# Band gap and formation energy for crystals that contain bismuth

For this exercise, 9 crystals that contain bismuth were calculated with r2SCAN+D3(BJ) in VASP, and the table gives their band gap and formation energy. Keep in mind that the mean atomic mass needs no calculation of this kind, since the formula alone fixes it.

```
crystal            band gap (eV)  mean atomic mass (u)  formation energy (eV/atom)
Bi8Se9 (R-3m)               0.00                140.15                       -0.38
BiS2 (P6_3/mmc)             0.00                 91.03                        0.00
Ba6AgBiN2 (P-6m2)           0.00                116.88                       -0.75
BiS2 (Pa-3)                 0.00                 91.03                       -0.09
BiSb3Te3Se3 (R3m)           0.16                119.40                       -0.25
SrBiAsS6 (P312)             0.23                 62.65                       -0.44
BiSb3Te3S3 (Cm)             0.26                105.32                       -0.27
Bi6Te7Se2 (C2/m)            0.75                153.67                       -0.29
BiSbS3 (R3m)                0.78                 85.38                       -0.38
```

The band gap does not follow the formation energy in any clear way for these crystals.